Bromine-doped crystals: maximum gap near the Fermi level and distance to the site's neighbours

Using PBE in GPAW 26.7.0, maximum gap near the Fermi level and distance to the site's neighbours were calculated for 15 bromine-doped crystals, and the table gives the results.

<table>
<tr><th>crystal</th><th>crystal structure</th><th>defect</th><th>max. gap near the Fermi level (eV)</th><th>mean distance to neighbours (Å)</th></tr>
<tr><td>Mg2ZnCl6</td><td>–</td><td>Br-doped, sheet, cell of 27 atoms</td><td>4.55</td><td>2.6361</td></tr>
<tr><td>LiI</td><td>wurtzite</td><td>Br-doped, cell of 36 atoms</td><td>4.36</td><td>2.6007</td></tr>
<tr><td>NaScCl4</td><td>Pbcn</td><td>Br-doped, cell of 24 atoms</td><td>3.50</td><td>2.5658</td></tr>
<tr><td>NaBiCl2F2</td><td>P4mm</td><td>Br-doped, cell of 24 atoms</td><td>2.62</td><td>3.1918</td></tr>
<tr><td>Be4Se3S</td><td>P-43m</td><td>Br-doped, cell of 32 atoms</td><td>2.59</td><td>2.4892</td></tr>
<tr><td>LiGaS2</td><td>I-42d</td><td>Br-doped, cell of 32 atoms</td><td>2.33</td><td>2.6233</td></tr>
<tr><td>WS2</td><td>–</td><td>Br-doped, sheet, cell of 36 atoms</td><td>1.64</td><td>2.6692</td></tr>
<tr><td>GaTe</td><td>–</td><td>Br-doped, sheet, cell of 36 atoms</td><td>1.27</td><td>2.7272</td></tr>
<tr><td>ZnCd3S4</td><td>P-43m</td><td>Br-doped, cell of 32 atoms</td><td>1.14</td><td>2.8506</td></tr>
<tr><td>AlCuS2</td><td>I-42d</td><td>Br-doped, cell of 32 atoms</td><td>1.06</td><td>2.9890</td></tr>
<tr><td>Hf3Se2S4</td><td>–</td><td>Br-doped, sheet, cell of 27 atoms</td><td>1.02</td><td>2.8425</td></tr>
<tr><td>GeSe</td><td>–</td><td>Br-doped, sheet, cell of 36 atoms</td><td>0.99</td><td>2.9226</td></tr>
<tr><td>Zn3CdSe4</td><td>Pmm2</td><td>Br-doped, +1.2% biaxial strain in the (100) plane, cell of 32 atoms</td><td>0.76</td><td>2.7907</td></tr>
<tr><td>Cd2SeS</td><td>P-4m2</td><td>Br-doped, cell of 32 atoms</td><td>0.68</td><td>2.9270</td></tr>
<tr><td>Bi3SbTe6</td><td>–</td><td>Br-doped, sheet, cell of 20 atoms</td><td>0.52</td><td>3.2990</td></tr>
</table>

Looking at the distance to the site's neighbours alone, the range runs from 2.4892 Å for Br-doped Be4Se3S to 3.2990 Å for Br-doped Bi3SbTe6. As a rule, a larger maximum gap near the Fermi level goes with a smaller distance to the site's neighbours in this table. Compare Br-doped NaBiCl2F2 with Br-doped Zn3CdSe4: Br-doped NaBiCl2F2 has the larger maximum gap near the Fermi level, 2.62 eV against 0.76 eV, and still its distance to the site's neighbours (3.1918 Å) is larger than that of Br-doped Zn3CdSe4 (2.7907 Å). The maximum gap near the Fermi level hardly separates Br-doped NaBiCl2F2 (2.62 eV) from Br-doped Be4Se3S (2.59 eV). Their distance to the site's neighbours, however, does: 3.1918 Å for Br-doped NaBiCl2F2 and 2.4892 Å for Br-doped Be4Se3S.